Calculations with PBEsol, performed in VASP, provide the density, band gap, volume per atom and formation energy of the 10 crystals of space group C2 that contain oxygen shown below.

| crystal | density (g/cm³) | band gap (eV) | volume per atom (Å³) | formation energy (eV/atom) |
|---|---|---|---|---|
| LuSc5Ta2O14 | 6.4 | 3.360 | 11.619 | −3.39 |
| BPO4 | 2.8 | 3.763 | 10.427 | −2.16 |
| MgZn2CdSi2O8 | 4.5 | 2.548 | 11.989 | −2.22 |
| Ga2Cd4AgAuO8 | 7.1 | 0.000 | 14.858 | −1.02 |
| V2CuBiO7 | 5.5 | 0.424 | 13.283 | −1.89 |
| HfSiGeSnO8 | 3.8 | 3.359 | 18.975 | −2.30 |
| Ti4GeSnO12 | 3.0 | 3.542 | 17.755 | −2.53 |
| Te8O | 6.6 | 0.299 | 29.020 | −0.10 |
| YTiTa2O8 | 7.7 | 0.000 | 11.243 | −3.07 |
| HfTiO4 | 6.4 | 2.459 | 12.602 | −3.38 |

A larger band gap tends to go with a lower density, although the relation is not strict. Compared with MgZn2CdSi2O8, LuSc5Ta2O14 has a larger band gap (3.360 eV versus 2.548 eV) but a higher density (6.4 g/cm³ versus 4.5 g/cm³), contrary to the general pattern. The density of LuSc5Ta2O14 is 6.4 g/cm³, that of HfSiGeSnO8 is 3.8 g/cm³, even though their band gap is nearly identical (3.360 eV and 3.359 eV).